### Elastic constant C33, minimum direct gap and shear modulus in a set of crystals of space group R-3

Below you'll find elastic constant C33, minimum direct gap and shear modulus of 9 crystals of space group R-3, as calculated with PBE in CP2K 2026.2.

```
crystal	C33 (GPa)	minimum direct gap (eV)	shear modulus (GPa)
SnPb6Te7	59	0.654	25.2
SnPb6Se7	72	0.288	28.9
Li6MoO6	146	2.470	46.6
LaScB2O6	148	4.617	49.2
Lu2O3	177	3.855	72.7
MgSnO3	213	2.419	73.7
MgTiO3	254	3.574	84.3
SiSn3O8	383	0.687	103.0
Al2O3	330	5.685	128.0
```

The highest elastic constant C33 in the table belongs to SiSn3O8 at 383 GPa, and the lowest to SnPb6Te7 at 59 GPa. Crystals with a higher elastic constant C33 mostly have a higher shear modulus as well, though not in every case. Compare SiSn3O8 with Al2O3: SiSn3O8 has the higher elastic constant C33, 383 GPa against 330 GPa, while its shear modulus of 103.0 GPa is lower than the 128.0 GPa of Al2O3.